Table of maximum atomic spin moment and electron affinity for films that contain oxygen

This page collects 7 films that contain oxygen together with their maximum atomic spin moment and electron affinity, which we calculated with r2SCAN using the unnamed code. The geometries were taken from an earlier relaxation with PBE.

\begin{tabular}{lrrrr}
\hline
crystal & crystal structure & film & max. spin moment of an atom (μB) & electron affinity (eV) \\
\hline
Na5La3Sm2O10(110) & – & 8 Å, Sm at the surface & 4.91 & 2.480 \\
MgCoO2(100) & Pmn2\_1 & 4.9 Å & 2.44 & 3.248 \\
Zn4NiO5(10-10) & – & 14 Å, Ni at the surface & 1.52 & 4.567 \\
Ni2O3(0001) & R-3c & 8.8 Å & 1.46 & 4.882 \\
VO2(001) & rutile & 4.3 Å & 0.73 & 5.103 \\
TiTaO4(110) & I4\_1md & 9.5 Å & 0.68 & 4.310 \\
Cu2P2O7(110) & C2/m & 5.2 Å & 0.66 & 6.433 \\
\hline
\end{tabular}

There is a general tendency for the maximum atomic spin moment to be smaller in crystals whose electron affinity is larger, with some exceptions. One exception to this is Ni2O3(0001), which has a larger electron affinity than TiTaO4(110) (4.882 eV against 4.310 eV), yet its maximum atomic spin moment of 1.46 μB is larger than the 0.68 μB of TiTaO4(110). The largest maximum atomic spin moment in the table belongs to Na5La3Sm2O10(110) (4.91 μB), and the smallest to Cu2P2O7(110) (0.66 μB).